**Calculated density, band gap, lattice parameter a and formation energy of crystals of space group P-4m2**

For this exercise, the density, band gap, lattice parameter a and formation energy of 9 crystals of space group P-4m2 were calculated with PBE, using ABINIT, and collected in the table below.

| crystal | density (g/cm³) | band gap (eV) | a (Å) | formation energy (eV/atom) |
|---|---|---|---|---|
| HfTiO4 | 7.493 | 2.457 | 3.499 | -3.12 |
| Zr3HfO8 | 6.978 | 4.126 | 3.617 | -3.37 |
| HgZnTe2 | 6.538 | 0.000 | 4.527 | -0.30 |
| Zr3HfSe8 | 6.200 | 0.382 | 4.642 | -1.07 |
| ScInCdC2 | 5.548 | 0.000 | 3.985 | 0.76 |
| In2PN | 5.456 | 0.000 | 3.899 | 0.08 |
| ZnBeS2 | 3.348 | 3.170 | 3.626 | -0.91 |
| Al2PN | 2.726 | 0.000 | 3.502 | -0.73 |
| Al4AsP3 | 2.663 | 1.422 | 3.934 | -0.59 |

Of all entries, ScInCdC2 had the highest formation energy (0.76 eV/atom) and Zr3HfO8 the lowest formation energy (-3.37 eV/atom). Crystals with a larger band gap mostly had a lower formation energy, though the tendency was not strict. This did not hold for ZnBeS2 and HfTiO4. Although the band gap was larger for ZnBeS2 (3.170 eV) than for HfTiO4 (2.457 eV), the formation energy of ZnBeS2 (-0.91 eV/atom) was higher than that of HfTiO4 (-3.12 eV/atom). The 3 crystals that contain hafnium had a mean formation energy of -2.52 eV/atom, against -0.28 eV/atom for the rest.